# Distance to the site's neighbours and change in volume per atom of point defects in crystals that contain oxygen

Below you'll find 8 point defects in crystals that contain oxygen with their distance to the site's neighbours and change in volume per atom. These are calculated values. The method was PET-MAD-S 1.6, run in UPET.

| crystal | crystal structure | defect | mean distance to neighbours (Å) | change in volume (%) |
|---|---|---|---|---|
| ZnO | wurtzite | 25% Ga | 1.954 | 3.1 |
| ZrO2 | I4_1/amd | 12.5% F | 2.234 | 2.2 |
| Mg3ZnO4 | Pmmm | 16.7% In | 2.273 | 8.9 |
| Ta3NbO8 | P4/mmm | Sc-doped, cell of 48 atoms | 2.206 | 0.2 |
| ReMoO6 | P4mm | 4.17% F | 2.032 | 0.8 |
| Ag5Pb2O6 | P-31m | 25% As | 1.865 | -2.9 |
| KNbO3 | P4mm | 16.7% W, +2.25% biaxial strain in the (001) plane | 1.949 | -2.1 |
| BaReO3 | R-3m | 25% Fe, +1.5% biaxial strain in the (111) plane | 2.060 | -0.7 |

Crystals with a larger distance to the site's neighbours mostly have a larger change in volume per atom as well. It is a tendency, not a strict rule. Compare Sc-doped Ta3NbO8 with ZnO with 25% Ga. Sc-doped Ta3NbO8 has the larger distance to the site's neighbours of the two, 2.206 Å against 1.954 Å. Its change in volume per atom is still smaller, 0.2 % against 3.1 %.

The distance to the site's neighbours ranges from 1.865 Å for Ag5Pb2O6 with 25% As to 2.273 Å for Mg3ZnO4 with 16.7% In. ZnO with 25% Ga has a distance to the site's neighbours of 1.954 Å and KNbO3 with 16.7% W one of 1.949 Å, nearly the same. The change in volume per atom is 3.1 % for ZnO with 25% Ga but -2.1 % for KNbO3 with 16.7% W.